The table lists the band gap and formation energy of 11 crystals of space group C2, calculated with PBEsol in Quantum ESPRESSO 7.5. Unlike the other columns, the mean atomic mass comes from the formula, not from the calculations.

| crystal | band gap (eV) | mean atomic mass (u) | formation energy (eV/atom) |
|---|---|---|---|
| Ti7CrCN3 | 0.00 | 36.76 | -1.1586 |
| LaY3Ta2Nb2O16 | 3.69 | 50.39 | -3.2919 |
| Cu2BrN | 0.00 | 55.25 | 0.2166 |
| TaNb7C4N4 | 0.00 | 58.46 | -0.8236 |
| Sc3InSi4O14 | 4.05 | 26.64 | -3.0355 |
| Ge5Sn2Pb3 | 0.00 | 122.22 | 0.1888 |
| BiSbTe2Se | 0.00 | 132.98 | -0.1082 |
| LiSbTe2 | 0.20 | 95.97 | -0.4150 |
| AlIn4As3P2 | 0.39 | 77.30 | -0.2572 |
| RbK3Ta4O12 | 3.63 | 55.93 | -2.6982 |
| Al2Ga2CdHgTe8 | 1.15 | 109.09 | -0.3220 |

Splitting the table into the 3 crystals that contain oxygen and the rest gives a mean band gap of 3.79 eV for the first group and 0.22 eV for the second. Ordered by band gap, the crystals fall roughly into the reverse order of formation energy. The trend does not hold for AlIn4As3P2 relative to Ti7CrCN3. The band gap is larger for AlIn4As3P2 (0.39 eV) than for Ti7CrCN3 (0.00 eV), while the formation energy is higher for AlIn4As3P2 (-0.2572 eV/atom) than for Ti7CrCN3 (-1.1586 eV/atom).

Calculated with PBEsol, band gaps tend to fall short of measured ones.